These are calculated values, not measured ones: minimum direct gap and electron affinity for 9 films with (100) faces, computed with LDA using VASP.

\begin{tabular}{lrrrr}
\hline
crystal & crystal structure & film & minimum direct gap (eV) & electron affinity (eV) \\
\hline
HfO2(100) & P4\_2/nmc & 7.1 Å & 3.7 & 2.44 \\
Ga2S3(100) & Imm2 & 9.1 Å & 1.9 & 4.29 \\
Sr2HfTiO6(100) & I4/m & 11.1 Å & 3.0 & 3.54 \\
GaTlSe2(100) & I4/mcm & 11.7 Å & 0.5 & 5.19 \\
TiO2(100) & Pbcn & 9.0 Å & 2.4 & 5.69 \\
CO2(100) & P4\_12\_12 & 4.0 Å & 4.5 & 3.68 \\
SiO2(100) & P4\_12\_12 & 7.4 Å & 5.5 & 2.63 \\
TaAlO4(100) & I-4m2 & 3.8 Å & 4.4 & 3.85 \\
Ga2InAs3(100) & Imm2 & 6.1 Å & 0.7 & 4.97 \\
\hline
\end{tabular}

The minimum direct gap and the electron affinity tend to move in opposite directions in this table. Compare TiO2(100) with Ga2InAs3(100): at 2.4 eV against 0.7 eV, the minimum direct gap of TiO2(100) is larger, while its electron affinity of 5.69 eV is larger than the 4.97 eV of Ga2InAs3(100). The same happens with CO2(100) and HfO2(100). Although CO2(100) has the larger minimum direct gap, 4.5 eV against 3.7 eV, its electron affinity of 3.68 eV is larger than that of HfO2(100), which is 2.44 eV. HfO2(100) sits at the low end with an electron affinity of 2.44 eV, and TiO2(100) at the high end with 5.69 eV.